Results for crystals of space group I4/m that contain oxygen: lattice parameter a, density, electronic permittivity and static permittivity

We calculate the lattice parameter a, density, electronic permittivity and static permittivity of 6 crystals of space group I4/m that contain oxygen with LDA, using VASP, and collect the results in the table below.

<table>
<tr><th>crystal</th><th>a (Å)</th><th>density (g/cm³)</th><th>electronic relative permittivity</th><th>static relative permittivity</th></tr>
<tr><td>Ba2CaTeO6</td><td>5.86</td><td>6.263</td><td>4.014</td><td>17.23</td></tr>
<tr><td>Ba2CaWO6</td><td>5.83</td><td>6.951</td><td>4.625</td><td>24.56</td></tr>
<tr><td>Sr2TiSnO6</td><td>5.53</td><td>5.966</td><td>4.940</td><td>27.69</td></tr>
<tr><td>Sr2HfTiO6</td><td>5.55</td><td>6.725</td><td>5.267</td><td>49.78</td></tr>
<tr><td>Ca2TiSnO6</td><td>5.40</td><td>4.955</td><td>4.950</td><td>47.63</td></tr>
<tr><td>Ba2CaMoO6</td><td>5.81</td><td>5.979</td><td>4.935</td><td>27.79</td></tr>
</table>

In most cases a higher electronic permittivity comes with a smaller lattice parameter a. A comparison of Sr2HfTiO6 and Sr2TiSnO6 runs against this tendency. Sr2HfTiO6 has the higher electronic permittivity of the two (5.267 against 4.940), while its lattice parameter a (5.55 Å) is larger than that of Sr2TiSnO6 (5.53 Å).